Table of band gaps for crystals of space group C2/m that contain oxygen

This table gives calculated values of the band gaps for 13 crystals of space group C2/m that contain oxygen. The calculations were carried out with PBE in Quantum ESPRESSO 7.5. While the other quantities were calculated, the mean atomic mass is obtained simply from the formula.

| crystal | mean atomic mass (u) | band gap (eV) |
|---|---|---|
| Li2V4O11 | 23.2 | 1.3 |
| Li2TaMn3O8 | 34.8 | 0.0 |
| TiSiSn2O8 | 36.8 | 1.7 |
| CuCrO2 | 36.9 | 1.3 |
| ZrSiSn2O8 | 40.4 | 2.2 |
| HfSiSn2O8 | 47.7 | 2.1 |
| LuTiClO3 | 51.0 | 3.1 |
| YTaO4 | 55.6 | 3.8 |
| HfIrMo2O8 | 57.6 | 0.0 |
| ZnCd3O4 | 58.3 | 0.0 |
| FeRuBi2O6 | 67.1 | 0.0 |
| ZrRuPb2O6 | 70.3 | 0.0 |
| SnPbO3 | 74.8 | 1.4 |

Exchanging one element for its heavier neighbour in the same group does not shift the band gap consistently, as the series TiSiSn2O8 1.7 eV, ZrSiSn2O8 2.2 eV, HfSiSn2O8 2.1 eV shows. Knowing the band gap of a crystal in this table does not allow a reliable guess at its mean atomic mass.